### Survey of crystals of space group C2/m: band gap and effective electron mass

This table gives calculated band gap and effective electron mass for 7 crystals of space group C2/m. The method is LAK, and the program is VASP. All calculations start from structures that had been relaxed with r2SCAN. The mean atomic mass in the table follows from the formula alone and needs no calculation.

```
crystal	band gap (eV)	electron mass (mₑ)	mean atomic mass (u)
HfO2	5.7	2.45	70.2
ZrO2	5.0	2.33	41.1
Nb8Ag2O21	2.1	1.74	41.8
HfNbO4	0.5	1.54	55.9
LiGaSiO4	4.6	0.43	24.1
In2CoAg3O6	1.4	0.42	59.0
TlAg3Se2	0.9	0.39	114.3
```

As a rule, though not without exceptions, a larger effective electron mass goes with a larger band gap in this table. Compare HfNbO4 with In2CoAg3O6: a larger effective electron mass for HfNbO4 (1.54 mₑ against 0.42 mₑ) comes with a smaller band gap (0.5 eV against 1.4 eV). Among the 3 crystals that contain silver, the mean band gap is 1.5 eV. The other crystals give a mean of 4.0 eV.